## Calculated change in volume per atom and distance to the site's neighbours of tin-doped crystals

Below are the change in volume per atom and distance to the site's neighbours for 7 tin-doped crystals. I obtained every value from LDA calculations run in Quantum ESPRESSO 7.5.

\begin{tabular}{lrrrr}
\hline
crystal & crystal structure & defect & change in volume (\%) & mean distance to neighbours (Å) \\
\hline
SiO2 & rutile & Sn-doped, cell of 24 atoms & 7.0 & 1.97 \\
Sc2AlInO6 & R3 & Sn-doped, cell of 40 atoms & 3.1 & 2.07 \\
HfN & rock salt & Sn-doped, cell of 32 atoms & 1.6 & 2.27 \\
GaInO3 & P6\_3/mmc & Sn-doped, cell of 30 atoms & 1.2 & 2.10 \\
Sc3In2N5 & Immm & Sn-doped, cell of 30 atoms & 0.7 & 2.22 \\
GaIn5As3P3 & P3m1 & Sn-doped, cell of 48 atoms & 0.4 & 2.56 \\
Sc3InN4 & Cmmm & Sn-doped, cell of 32 atoms & -0.4 & 2.22 \\
\hline
\end{tabular}

- Sn-doped SiO2 comes out with the largest change in volume per atom in the table, 7.0 %, while the smallest change in volume per atom, -0.4 %, belongs to Sn-doped Sc3InN4.
- As far as I can see, the change in volume per atom tends to run against the distance to the site's neighbours: where the distance to the site's neighbours is larger, the change in volume per atom is usually smaller.
- I note an exception in Sn-doped HfN compared with Sn-doped Sc3In2N5: its distance to the site's neighbours is larger (2.27 Å versus 2.22 Å), while its change in volume per atom is larger (1.6 % versus 0.7 %).
- The 3 crystals that contain oxygen have a mean change in volume per atom of 3.8 %, while the others average 0.6 %.